Calculated formation energy and mean nearest-neighbour distance of crystals that contain tantalum

In the unnamed code, with PBE, the formation energy and mean nearest-neighbour distance were calculated for 17 crystals that contain tantalum, and the table reports the results.

\begin{tabular}{lrr}
\hline
crystal & formation energy (eV/atom) & mean nearest-neighbour distance (Å) \\
\hline
Ta6In5 (P6\_3/mmc) & 0.197 & 2.85 \\
Sc2Ta2AgAu (Cm) & -0.091 & 2.95 \\
TaNb3Sb4 (Fdd2) & -0.113 & 2.80 \\
ScTaNb2Re2 (Imm2) & -0.144 & 2.80 \\
Zr3Ta3Sb2 (Pmm2) & -0.193 & 2.76 \\
Ta3SiGe5 (C2) & -0.252 & 2.65 \\
TaNb2Ge6 (C222) & -0.307 & 2.69 \\
ZrTi2Ta2Si5 (R3m) & -0.340 & 2.57 \\
Ti3TaSi4 (Pmmm) & -0.455 & 2.60 \\
TaWMo2N4 (Pmm2) & -0.463 & 2.18 \\
Ta2C (Fd-3m) & -0.498 & 2.19 \\
TaNb6N7 (R-3m) & -0.942 & 2.20 \\
Zr2HfTaNb2N6 (P3m1) & -1.326 & 2.23 \\
TaAgO3 (Cmcm) & -1.915 & 1.97 \\
Y2TaNO8 (Cm) & -2.129 & 1.83 \\
Ca2TaBiO6 (P4/mmm) & -2.130 & 2.23 \\
ScTaO4 (P-4m2) & -3.032 & 2.02 \\
\hline
\end{tabular}

In general, a higher formation energy goes with a larger mean nearest-neighbour distance in this table. With a formation energy of -0.463 eV/atom, TaWMo2N4 exceeds Ca2TaBiO6 (-2.130 eV/atom) in this respect, yet the mean nearest-neighbour distance of TaWMo2N4, 2.18 Å, is smaller than that of Ca2TaBiO6, 2.23 Å. These results do not show whether each crystal can be made. Some are known only on paper.